The table below lists 10 crystals of two elements with their elastic constant C33, bulk modulus and volume per atom, all calculated with PBE+D3(BJ) in VASP.

| crystal | C33 (GPa) | bulk modulus (GPa) | volume per atom (Å³) |
|---|---|---|---|
| InTe (P6_3/mmc) | 35.4 | 22.94 | 35.42 |
| InBi (P4/nmm) | 47.5 | 40.57 | 29.49 |
| MnCl2 (P4_2/nmc) | 17.4 | 17.46 | 25.63 |
| CdCl2 (CdI2 type) | 21.7 | 21.66 | 24.90 |
| VBr2 (CdI2 type) | 25.8 | 24.73 | 24.86 |
| HgS (P3_221) | 50.0 | 23.02 | 23.81 |
| SnS2 (CdI2 type) | 30.4 | 35.82 | 22.52 |
| NbS2 (CdI2 type) | 67.5 | 53.47 | 18.22 |
| VS2 (CdI2 type) | 57.6 | 55.64 | 15.96 |
| BP (R-3m) | 417.6 | 168.58 | 11.48 |

There is a tendency for the elastic constant C33 to be higher where the bulk modulus is higher. VBr2 has a higher bulk modulus than InTe (24.73 GPa vs. 22.94 GPa), yet the elastic constant C33 of VBr2 is lower: 25.8 GPa vs. 35.4 GPa. Of all entries, BP has the highest bulk modulus (168.58 GPa), while the bulk modulus of MnCl2 is lowest (17.46 GPa).